**Computed ionisation energy, electron affinity and minimum direct gap of selected films that contain oxygen**

For 14 films that contain oxygen, the ionisation energy, electron affinity and minimum direct gap were calculated with VASP 6.6.1 at the optB86b-vdW level and are given in the table. The calculations used crystal structures relaxed with PBE.

```
crystal          crystal structure    film  ionisation energy (eV)  electron affinity (eV)  minimum direct gap (eV)
HfGeO4(100)                   Cmmm   6.6 Å                    8.24                     6.7                    1.542
SnO2(001)                   rutile   9.7 Å                    6.69                     6.2                    0.452
In2Ge2O7(110)                 C2/m   5.3 Å                    7.59                     6.1                    1.636
NbAlO4(010)                   Cmmm   9.9 Å                    7.25                     5.8                    1.440
TiO2(100)                   rutile  11.6 Å                    7.80                     5.8                    2.031
SiO2(100)                 P4_12_12  10.2 Å                    7.32                     5.2                    2.136
GeO2(0001)                  P3_221   9.6 Å                    8.43                     5.2                    3.342
MgAlInO4(11-20)                R3m   8.3 Å                    5.90                     4.2                    1.756
LaTiTaO6(11-20)               P312  10.5 Å                    6.90                     4.1                    2.908
SrCuO2(001)                   Cmcm   4.0 Å                    4.42                     4.0                    0.501
Ta2O5(010)                    Pmmn   6.6 Å                    5.79                     3.9                    2.918
ZnBeO2(11-20)                 P3m1   5.9 Å                    6.33                     3.8                    2.523
La2SO2(11-20)                P-3m1   6.1 Å                    4.17                     2.1                    2.117
Y2O3(0001)                    R-3c  10.1 Å                    3.71                     1.7                    2.136
```

A larger electron affinity usually goes together with a higher ionisation energy in this table. This does not hold for SnO2(001) and GeO2(0001): SnO2(001) has the larger electron affinity of the two, 6.2 eV compared with 5.2 eV, while its ionisation energy of 6.69 eV is lower than the 8.43 eV of GeO2(0001). With 6.7 eV, HfGeO4(100) has the largest electron affinity in the table, while Y2O3(0001) has the smallest, 1.7 eV. Separating the 3 crystals that contain germanium from the others gives mean electron affinities of 6.0 eV and 4.3 eV, respectively.